**Crystals of four elements: elastic constant C33 and minimum optical phonon frequency**

Values for elastic constant C33 and minimum optical phonon frequency of 7 crystals of four elements come from MACE-MPA-0 calculations run in MACE.

| crystal | C33 (GPa) | min. optical phonon at Γ (cm⁻¹) |
|---|---|---|
| Mg2ScAl3O8 (R-3m) | 362.62 | 181.85 |
| TaNbMnCr3 (R3m) | 306.44 | 126.00 |
| ZrTiMoN3 (I4mm) | 324.77 | 100.66 |
| LaTi2TaO8 (I-4m2) | 384.31 | 92.37 |
| Ta3Nb3CN2 (P3m1) | 470.95 | 33.73 |
| Tl2CdSe2O6 (R-3m) | 64.22 | -49.44 |
| Sr3Zr2RuO9 (P4/mmm) | 306.57 | -78.14 |

There is no clear relation between the elastic constant C33 and the minimum optical phonon frequency in this table. With almost equal elastic constant C33 (306.44 GPa and 306.57 GPa), TaNbMnCr3 and Sr3Zr2RuO9 still differ clearly in minimum optical phonon frequency (126.00 cm⁻¹ and -78.14 cm⁻¹). Any negative phonon frequency in the table is really an imaginary frequency, so this form of the structure is not stable.